Each row of the table below is one of 11 point defects in crystals that contain germanium. The columns give the defect formation energy and maximum shift of a host atom, which we calculated with PET-OMat-S in UPET.

\begin{tabular}{lrrrr}
\hline
crystal & crystal structure & defect & defect formation energy (eV) & max. shift of a host atom (Å) \\
\hline
Co3PtSi3Ge & R3 & Co-on-Pt antisite, cell of 32 atoms & -0.493 & 0.124 \\
ZrTiSiGe & Pm & Si-on-Ge antisite (next to 2 Si, 5 Ti and 2 Zr), cell of 32 atoms & -0.348 & 0.064 \\
Si2Ge3Sn & P3m1 & Ge-on-Sn antisite (site 1 of 2), cell of 48 atoms & -0.307 & 0.143 \\
Si2Ge & Imm2 & Ge-on-Si antisite (next to 4 Si), cell of 30 atoms & 0.004 & 0.041 \\
BaAlGe & P-6m2 & Al vacancy, cell of 23 atoms & 0.885 & 0.120 \\
WMoSi3Ge & Amm2 & W-on-Ge antisite, cell of 36 atoms & 2.020 & 0.021 \\
Th2SiGe & Pmc2\_1 & Ge interstitial, cell of 33 atoms & 2.055 & 0.585 \\
Ni4Si3Ge & Pm & C interstitial, cell of 33 atoms & 2.759 & 0.244 \\
Al2Ga2GeO8 & C2/m & Cu interstitial, cell of 27 atoms & 2.849 & 0.150 \\
ScInSiGeO7 & P1 & Ge interstitial, cell of 34 atoms & 3.664 & 1.441 \\
Ge3N4 & P6\_3/m & Ge-on-N antisite (site 2 of 2), cell of 28 atoms & 3.969 & 0.456 \\
\hline
\end{tabular}

The highest defect formation energy in the table belonged to the Ge-on-N antisite in Ge3N4, with 3.969 eV, and the lowest to the Co-on-Pt antisite in Co3PtSi3Ge, with −0.493 eV. When we sorted the crystals by defect formation energy, the maximum shift of a host atom mostly rose along with it: where the defect formation energy was higher, the maximum shift of a host atom was usually larger too. The trend breaks for the W-on-Ge antisite in WMoSi3Ge and the Co-on-Pt antisite in Co3PtSi3Ge. Although the defect formation energy of the W-on-Ge antisite in WMoSi3Ge is higher (2.020 eV, compared with −0.493 eV for the Co-on-Pt antisite in Co3PtSi3Ge), the maximum shift of a host atom of the W-on-Ge antisite in WMoSi3Ge is smaller (0.021 Å, compared with 0.124 Å). Likewise, the Al vacancy in BaAlGe had a higher defect formation energy than the Ge-on-Sn antisite in Si2Ge3Sn (0.885 eV versus −0.307 eV). Its maximum shift of a host atom, however, was smaller: we obtained 0.120 Å for the Al vacancy in BaAlGe and 0.143 Å for the Ge-on-Sn antisite in Si2Ge3Sn.

Each defect was neutral, and each defect energy was taken relative to the pure elements with which atoms were exchanged.